## Calculated density and formation energy of crystals of space group Cm

We report here the density and formation energy of 18 crystals of space group Cm, as calculated at the PBEsol level in VASP.

```json
[
  {"crystal": "SiPb2C", "density (g/cm³)": 8.90, "formation energy (eV/atom)": 0.637},
  {"crystal": "Ge2B12C", "density (g/cm³)": 3.38, "formation energy (eV/atom)": 0.126},
  {"crystal": "Si10GePb", "density (g/cm³)": 3.61, "formation energy (eV/atom)": 0.124},
  {"crystal": "HfGeSn2As4", "density (g/cm³)": 5.85, "formation energy (eV/atom)": 0.036},
  {"crystal": "GaIn3Bi2Sb2", "density (g/cm³)": 6.45, "formation energy (eV/atom)": -0.003},
  {"crystal": "Ga2InSb2As", "density (g/cm³)": 5.58, "formation energy (eV/atom)": -0.125},
  {"crystal": "AlB5As3N3", "density (g/cm³)": 4.63, "formation energy (eV/atom)": -0.176},
  {"crystal": "Fe2CoPtB2", "density (g/cm³)": 11.17, "formation energy (eV/atom)": -0.229},
  {"crystal": "Al2Co4Si3Ge", "density (g/cm³)": 6.02, "formation energy (eV/atom)": -0.553},
  {"crystal": "Pd8Si7Ge", "density (g/cm³)": 7.91, "formation energy (eV/atom)": -0.607},
  {"crystal": "MgZn3Se2S2", "density (g/cm³)": 4.25, "formation energy (eV/atom)": -0.845},
  {"crystal": "Be6TeS5", "density (g/cm³)": 3.08, "formation energy (eV/atom)": -0.924},
  {"crystal": "Zn2SnO3", "density (g/cm³)": 5.65, "formation energy (eV/atom)": -1.313},
  {"crystal": "ZrHfTi2N4", "density (g/cm³)": 8.30, "formation energy (eV/atom)": -1.927},
  {"crystal": "CdSiO3", "density (g/cm³)": 5.67, "formation energy (eV/atom)": -1.941},
  {"crystal": "LaY3Si6N8O6", "density (g/cm³)": 4.52, "formation energy (eV/atom)": -2.226},
  {"crystal": "MgZnSi2GeO8", "density (g/cm³)": 4.14, "formation energy (eV/atom)": -2.321},
  {"crystal": "Sc4HfSi2GeO14", "density (g/cm³)": 4.32, "formation energy (eV/atom)": -3.159}
]
```

At 11.17 g/cm³, the density of Fe2CoPtB2 is the highest in the set. The lowest value, 3.08 g/cm³, belongs to Be6TeS5. For the crystals in the table, the formation energy and the density appear to be unrelated.